**Computed density of states near the Fermi level and Fermi velocity: crystals of space group Immm**

The density of states near the Fermi level and Fermi velocity of 10 crystals of space group Immm in this table come from PBE calculations in VASP.

```
crystal  DOS within 0.2 eV of the Fermi level (states/eV per atom)  mean Fermi velocity (×10⁵ m/s)
AlCo3                                                          1.0                             2.8
Co2Rh                                                          1.4                             2.9
Pt2Ru                                                          1.6                             3.4
AlMo3                                                          0.8                             3.7
RhRu2                                                          1.1                             4.7
ZrHfGe2                                                        0.4                             5.0
Ta2AlGe                                                        0.5                             5.2
ZrWGe2                                                         0.5                             5.8
Zn3Ga                                                          0.3                            13.0
Al2Ga                                                          0.4                            13.3
```

Where the density of states near the Fermi level is higher, the Fermi velocity is usually lower. An exception: Pt2Ru has a higher density of states near the Fermi level than AlCo3 (1.6 states/eV per atom against 1.0 states/eV per atom), while its Fermi velocity is higher (3.4 ×10⁵ m/s against 2.8 ×10⁵ m/s). A further exception: ZrWGe2 has a higher density of states near the Fermi level than ZrHfGe2, 0.5 states/eV per atom against 0.4 states/eV per atom, but its Fermi velocity is higher, 5.8 ×10⁵ m/s against 5.0 ×10⁵ m/s. The 3 crystals that contain germanium have a mean density of states near the Fermi level of 0.5 states/eV per atom, the others one of 0.9 states/eV per atom. The highest density of states near the Fermi level belongs to Pt2Ru (1.6 states/eV per atom), the lowest to Zn3Ga (0.3 states/eV per atom).